Band gap and mean nearest-neighbour distance of crystals of space group R-3m that contain carbon

Calculations with optB88-vdW in SIESTA 5.4.2 supply the band gap and mean nearest-neighbour distance of 8 crystals of space group R-3m that contain carbon, which the following table sets side by side. Unlike the other columns, the mean atomic mass needs no calculation beyond the formula itself.

| crystal | mean atomic mass (u) | band gap (eV) | mean nearest-neighbour distance (Å) |
|---|---|---|---|
| C | 12.01 | 0.000 | 1.4441 |
| MgCN2 | 16.08 | 3.535 | 1.4932 |
| CdCN2 | 38.11 | 2.180 | 1.5428 |
| CaCN2 | 20.03 | 3.590 | 1.5592 |
| SnCN2 | 39.68 | 0.563 | 1.5976 |
| SrCN2 | 31.91 | 3.157 | 1.6039 |
| Zr2Hf2C3N | 73.68 | 0.000 | 2.3000 |
| Zr2Hf2PC3 | 75.80 | 0.000 | 2.3547 |

Between C, at 1.4441 Å, and Zr2Hf2PC3, at 2.3547 Å, lie the mean nearest-neighbour distances of all the other crystals. Crystals with a larger mean nearest-neighbour distance mostly have a higher mean atomic mass as well. The trend does not hold for CaCN2 and CdCN2. The mean nearest-neighbour distance of CaCN2 (1.5592 Å) exceeds that of CdCN2 (1.5428 Å), while the mean atomic mass of CaCN2 (20.03 u) is lower than the 38.11 u of CdCN2. In the series MgCN2 1.4932 Å, CaCN2 1.5592 Å, SrCN2 1.6039 Å, only one element changes, moving down a group of the periodic table, and the mean nearest-neighbour distance rises at every step.